**Crystals that contain antimony compared by longitudinal speed of sound, Poisson's ratio, shear modulus and formation energy**

For 13 crystals that contain antimony, the longitudinal speed of sound, Poisson's ratio, shear modulus and formation energy below were computed with MACE-MPA-0 using MACE.

| crystal | longitudinal speed of sound (km/s) | Poisson's ratio | shear modulus (GPa) | formation energy (eV/atom) |
|---|---|---|---|---|
| Cs2Na2Sb2O5 (Cm) | 2.45 | 0.3232 | 5.87 | −1.588 |
| AuPdBi4Sb4 (C222) | 2.67 | 0.4268 | 8.74 | −0.034 |
| PdPt3Bi7Sb (R3) | 3.09 | 0.3551 | 25.79 | −0.278 |
| In2CuSbSe2 (I-4m2) | 3.56 | 0.3304 | 17.64 | −0.315 |
| Ga5Sb3N2 (C2) | 3.74 | 0.3269 | 21.13 | −0.046 |
| La4BiSbO4 (P4/mmm) | 4.03 | 0.3125 | 30.09 | −2.828 |
| Al3InSb4 (Pmm2) | 4.17 | 0.2998 | 22.48 | −0.150 |
| Y2Mn2AlSb (Amm2) | 4.19 | 0.2362 | 34.15 | −0.339 |
| RhIrSb2Se2 (P2_1) | 4.83 | 0.2732 | 68.91 | −0.505 |
| GaB3SbAs3 (Pmm2) | 5.47 | 0.2966 | 47.01 | 0.110 |
| Al3SbAsP (P3m1) | 5.69 | 0.3098 | 31.43 | −0.367 |
| Al2B2SbP3 (Fmm2) | 6.27 | 0.3178 | 36.13 | −0.118 |
| Al4SbP3 (Amm2) | 6.74 | 0.3039 | 37.92 | −0.457 |

Broadly, shear modulus and longitudinal speed of sound rise together, so a higher shear modulus usually means a higher longitudinal speed of sound. The trend fails for RhIrSb2Se2 against Al2B2SbP3. With the higher shear modulus (68.91 GPa against 36.13 GPa), RhIrSb2Se2 has the lower longitudinal speed of sound (4.83 km/s against 6.27 km/s). PdPt3Bi7Sb and Ga5Sb3N2 likewise run against the trend, since the shear modulus of PdPt3Bi7Sb is higher, 25.79 GPa compared with 21.13 GPa, while its longitudinal speed of sound is lower, 3.09 km/s compared with 3.74 km/s. Of all entries, Al4SbP3 has the highest longitudinal speed of sound, at 6.74 km/s, while Cs2Na2Sb2O5 has the lowest, at 2.45 km/s.